# Computed band gap and mean nearest-neighbour distance for a set of films that contain scandium

Using VASP at the PBEsol level, we have calculated the band gap and mean nearest-neighbour distance of 12 films that contain scandium. The results are collected in the table below.

```
crystal             crystal structure                    film  band gap (eV)  mean nearest-neighbour distance (Å)
ScAlO3(11-20)                     R3c                  10.1 Å            3.9                                 1.90
Sc4Al2Ga3N9(10-10)                  –  8 Å, Al at the surface            0.6                                 1.96
Sr2ScVO6(100)                    I4/m                  11.1 Å            1.7                                 1.97
ScAl2InN4(110)                   Imma                   6.5 Å            1.3                                 2.08
Sc2InNiCu(100)                      –  7 Å, Cu at the surface            0.0                                 2.55
ScSe(11-20)                 NiAs type                   7.5 Å            0.0                                 2.64
ScTaAlGa(110)                       –  7 Å, Al at the surface            0.0                                 2.72
ScAg(110)                   CsCl type                  12.0 Å            0.0                                 2.86
MgSc6Al3Cd2(110)                    –  7 Å, Cd at the surface            0.0                                 2.95
ScIn3(111)                 Cu3Au type                   5.1 Å            0.0                                 3.00
Sc2Zr3(11-20)                       –  8 Å, Sc at the surface            0.0                                 3.01
YSc2(001)                           –  8 Å, Sc at the surface            0.0                                 3.26
```

- The largest mean nearest-neighbour distance in the table belongs to YSc2(001) (3.26 Å), and the smallest to ScAlO3(11-20) (1.90 Å).
- On the whole, the data show an inverse tendency, with a smaller band gap mostly found alongside a larger mean nearest-neighbour distance.
- One exception is Sr2ScVO6(100) relative to Sc4Al2Ga3N9(10-10). The mean nearest-neighbour distance is 1.97 Å for Sr2ScVO6(100) and 1.96 Å for Sc4Al2Ga3N9(10-10), but the band gap of Sr2ScVO6(100), 1.7 eV, is larger than the 0.6 eV of Sc4Al2Ga3N9(10-10).